This table collects the volume per atom, maximum zone-centre phonon frequency without LO shift and band gap of 6 crystals that contain magnesium. The values come from PW91 calculations carried out in VASP 6.6.1.

```
crystal,structure,volume per atom (Å³),"max. phonon at Γ, no LO shift (cm⁻¹)",band gap (eV)
MgAu,CsCl type,18.071,186.84,0.000
MgAg,CsCl type,18.498,193.24,0.000
CeMg,CsCl type,27.802,215.02,0.000
MgZnSe2,R-3m,20.175,259.51,0.314
MgCdTeS,P3m1,29.793,333.28,0.639
MgGeN2,R-3m,9.717,652.70,2.250
```

Crystals with a higher maximum zone-centre phonon frequency without LO shift tend to have a larger band gap as well.

PW91 usually underestimates band gaps relative to measurement.